Calculations with PET-MAD-S 1.6 in UPET gave the bulk modulus and volume per atom of 20 crystals that contain tantalum, which are listed here.

```
crystal      structure  bulk modulus (GPa)  volume per atom (Å³)
TiTa2NbAl12       Pmmm               119.6                15.646
TaSi3Ge3C           Cm                94.5                18.873
ScTaInC           P3m1               108.3                16.700
TaNbW12           Cmmm               216.6                16.211
TaAl5           P6_322               107.3                15.913
TaNbN             P31m               228.7                13.427
Ta3Al2C5          C2/m               276.6                10.533
ZrTaSi2         P2_1/m               165.9                16.203
TaMo2N3            R32               236.3                10.340
TaSnC2          P6_3mc               171.8                15.109
TaNbW2            C2/m               179.9                16.930
Ta4WMoC2N4          Cm               286.8                11.369
Zr3Ta3Sn2         Pmm2               124.0                20.276
TaNb            P4/nmm               118.9                18.205
ZrTa5Au2         P-4m2               155.6                18.140
Zr2TiTaSi4          Pm               145.8                16.207
Ta2Nb3N5          Amm2               268.2                10.864
TaAlCN            P3m1               202.8                12.504
TaRu11             R32               253.6                13.860
ZrTaSi2         Pmc2_1               169.1                16.165
```

In most cases, a larger volume per atom goes with a lower bulk modulus. TaNbW2 and TiTa2NbAl12 run against this tendency: TaNbW2 has the larger volume per atom (16.930 Å³ against 15.646 Å³), yet its bulk modulus is higher (179.9 GPa against 119.6 GPa). The highest bulk modulus in the table belongs to Ta4WMoC2N4, at 286.8 GPa. The lowest bulk modulus belongs to TaSi3Ge3C, at 94.5 GPa.